### How crystals that contain cadmium compare in band gaps

Calculations with PBE in VASP 6.6.1 supply the band gaps of 8 crystals that contain cadmium, which the following table sets side by side. We take the structures as relaxed with PBEsol and do not relax them again. The mean atomic mass does not come from the calculations. It follows directly from the chemical formula.

```
crystal,band gap (eV),mean atomic mass (u)
Cd2AsCl (R3m),0.0,84
Cd4AuRh (I422),0.0,125
Na2CdCl4 (Pbam),3.8,43
Mg3CdSiSnO8 (R3m),1.9,33
Mn3Zn2Cd (Cmmm),0.0,68
In2CdO4 (spinel),1.1,58
NaLaCd4P4 (P2/m),0.9,74
CdHg2Te3 (Imm2),0.0,149
```

Crystals with a higher mean atomic mass mostly have a smaller band gap. With a mean atomic mass of 43 u, Na2CdCl4 outranks Mg3CdSiSnO8 at 33 u. Its band gap, however, comes out larger: 3.8 eV for Na2CdCl4 against 1.9 eV for Mg3CdSiSnO8.